# Computed maximum atomic spin moment and band gap on the k-point mesh for crystals of space group R-3m

The entries in the table are the maximum atomic spin moment and band gap on the k-point mesh of 12 crystals of space group R-3m, computed with PBE+U in VASP. Gaps under 0.1 eV are given as zero.

```
crystal	max. spin moment of an atom (μB)	gap on the k-point mesh (eV)
Ti3CrAg3O8	2.9	0.16
GdCd2Co9	7.0	0.00
K2NiS2O6	1.8	3.71
Cs4MnNi3F12	4.7	4.68
K2BaCo2F8	2.7	3.63
TiFe5O8	4.2	1.23
Cr2In2O7	2.9	0.00
Rb2Mn3AgF12	3.9	0.48
Cs4Mn3NiF12	4.7	4.35
MnCo6O8	3.1	1.83
Li4MnNi3O8	3.1	0.00
Eu2Mn12Co5	6.7	0.00
```

No clear trend links the band gap on the k-point mesh to the maximum atomic spin moment among the entries listed. Of the crystals listed, GdCd2Co9 has the largest maximum atomic spin moment, 7.0 μB, and K2NiS2O6 the smallest, 1.8 μB.